Calculated maximum zone-centre phonon frequency without LO shift, formation energy and minimum optical phonon frequency of crystals of space group Cm that contain oxygen

For 13 crystals of space group Cm that contain oxygen we calculated the maximum zone-centre phonon frequency without LO shift, formation energy and minimum optical phonon frequency with MACE-MPA-0+D3(BJ) in MACE 0.3.16, and the results are in the table below.

| crystal | max. phonon at Γ, no LO shift (cm⁻¹) | formation energy (eV/atom) | min. optical phonon at Γ (cm⁻¹) |
|---|---|---|---|
| Al3BiO6 | 788.0 | -2.537 | -73.69 |
| CdSn5O6 | 455.3 | -1.411 | 44.13 |
| MgZn3Cd2O6 | 534.6 | -1.632 | 51.34 |
| GdGa3O6 | 686.1 | -2.412 | 52.25 |
| La2SiGeO7 | 922.3 | -3.102 | 52.48 |
| ScGaO3 | 728.7 | -2.843 | 58.75 |
| YAl2InO6 | 776.2 | -2.958 | 64.93 |
| LuGa3O6 | 701.9 | -2.514 | 68.21 |
| MgZnCdO3 | 522.5 | -1.845 | 81.50 |
| Sc2SiGeO7 | 1027.9 | -3.077 | 92.01 |
| LuAlGa2O6 | 806.1 | -2.766 | 92.83 |
| Y2SiGeO7 | 968.6 | -3.137 | 95.62 |
| ScAlO3 | 802.9 | -3.382 | 147.38 |

CdSn5O6 comes out with the highest formation energy, at -1.411 eV/atom, while ScAlO3 has the lowest formation energy, at -3.382 eV/atom. There is a rough trend that the formation energy is lower where the maximum zone-centre phonon frequency without LO shift is higher. Sc2SiGeO7 and ScAlO3 go the other way. Although the maximum zone-centre phonon frequency without LO shift of Sc2SiGeO7 (1027.9 cm⁻¹) is higher than that of ScAlO3 (802.9 cm⁻¹), the formation energy of Sc2SiGeO7 (-3.077 eV/atom) is higher than that of ScAlO3 (-3.382 eV/atom). Al3BiO6 and ScGaO3 also go against the trend: the maximum zone-centre phonon frequency without LO shift of Al3BiO6 is higher (788.0 cm⁻¹ against 728.7 cm⁻¹), yet its formation energy is higher (-2.537 eV/atom against -2.843 eV/atom). Al3BiO6 and ScAlO3 have nearly the same maximum zone-centre phonon frequency without LO shift (788.0 cm⁻¹ and 802.9 cm⁻¹), but clearly different formation energies (-2.537 eV/atom and -3.382 eV/atom).

The table lists imaginary phonon frequencies as negative values. Any of those means this form of the structure is not stable.